The following table gathers 8 point defects in crystals that contain silicon. For each of them, the distance to the site's neighbours and change in volume per atom were obtained by calculation with r2SCAN in VASP 6.6.1.

```
crystal     crystal structure                      defect  mean distance to neighbours (Å)  change in volume (%)
NiSi2                fluorite  Ta-doped, cell of 24 atoms                            2.519                  4.73
WSiGe                      Cm                      20% Sb                            2.741                  3.78
Ta6SiGe                  Pm-3  In-doped, cell of 32 atoms                            2.979                  1.68
MoSiC2                  P-4m2                     6.25% B                            2.070                  0.80
Si9Ge                      Cm  Ga-doped, cell of 30 atoms                            2.392                  0.45
Si3C                     C2/m                     12.5% B                            1.706                  0.19
CdSiP2                  I-42d                      10% Ga                            2.441                 -0.92
Ti2TaSi3C6               P3m1                     16.7% N                            1.982                 -1.41
```

As a broad tendency, the crystals with the larger change in volume per atom are also those with the larger distance to the site's neighbours, but the tendency admits exceptions. One departure from the rule is found in Ta-doped NiSi2, whose change in volume per atom of 4.73 % is larger than the 1.68 % of In-doped Ta6SiGe, while its distance to the site's neighbours of 2.519 Å is smaller than the 2.979 Å of In-doped Ta6SiGe. The comparison of MoSiC2 with 6.25% B with CdSiP2 with 10% Ga likewise runs against the trend. The change in volume per atom of MoSiC2 with 6.25% B is larger (0.80 % versus -0.92 %), but its distance to the site's neighbours of 2.070 Å is smaller than the 2.441 Å of CdSiP2 with 10% Ga. Of all the crystals in the table, Ta-doped NiSi2 has the largest change in volume per atom, 4.73 %, and Ti2TaSi3C6 with 16.7% N the smallest, -1.41 %. Among the 3 crystals that contain carbon, the mean change in volume per atom is -0.14 %. The remaining crystals have a mean of 1.94 %.